The effective electron mass and elastic constant C33 of crystals that contain gallium

For 6 crystals that contain gallium, the table gives the effective electron mass and elastic constant C33 as optB88-vdW calculations in CP2K yield them.

| crystal | structure | electron mass (mₑ) | C33 (GPa) |
|---|---|---|---|
| GaAlSb2 | P-4m2 | 0.024 | 74 |
| GaAlAs2 | P-4m2 | 0.055 | 100 |
| AlGa2As2P | I-4m2 | 0.062 | 106 |
| GaInS2 | P-6m2 | 0.143 | 32 |
| GaAlP2 | P-4m2 | 0.189 | 125 |
| YGaN2 | P-4m2 | 0.208 | 159 |

YGaN2 has the highest elastic constant C33 in the table, 159 GPa, and GaInS2 the lowest, 32 GPa. On the whole, the effective electron mass grows with the elastic constant C33: where the elastic constant C33 is higher, the effective electron mass is mostly larger too. Compare GaAlAs2 with GaInS2: the elastic constant C33 of GaAlAs2, 100 GPa, exceeds that of GaInS2, 32 GPa, yet the effective electron mass of GaAlAs2, 0.055 mₑ, is smaller than the 0.143 mₑ of GaInS2. The elastic constant C33 drops step by step as one element descends its group: GaAlP2 125 GPa, GaAlAs2 100 GPa, GaAlSb2 74 GPa.